The table lists the band gaps of 6 crystals that contain tin, calculated with HSE06+D3(BJ)-ATM in the unnamed plane-wave code. Before these runs, r2SCAN relaxes each crystal structure. The mean atomic mass column reflects the formula of each crystal, not a computed value.

| crystal | structure | band gap (eV) | mean atomic mass (u) |
|---|---|---|---|
| SnTeS | R3m | 0.00 | 93 |
| Ge2SnN4 | P2_1/m | 2.59 | 46 |
| GeSn2N4 | P2_1/m | 1.89 | 52 |
| Sn3N4 | P6_3/m | 1.38 | 59 |
| GeSn5N8 | Pm | 1.56 | 56 |
| SnO2 | P6_222 | 3.73 | 50 |

In general, where the band gap is larger, the mean atomic mass is lower. SnO2 and Ge2SnN4 go the other way. SnO2 has the larger band gap, 3.73 eV against 2.59 eV, and still its mean atomic mass is higher, 50 u against 46 u. SnO2 has the largest band gap in the table, at 3.73 eV, and SnTeS the smallest, at 0.00 eV.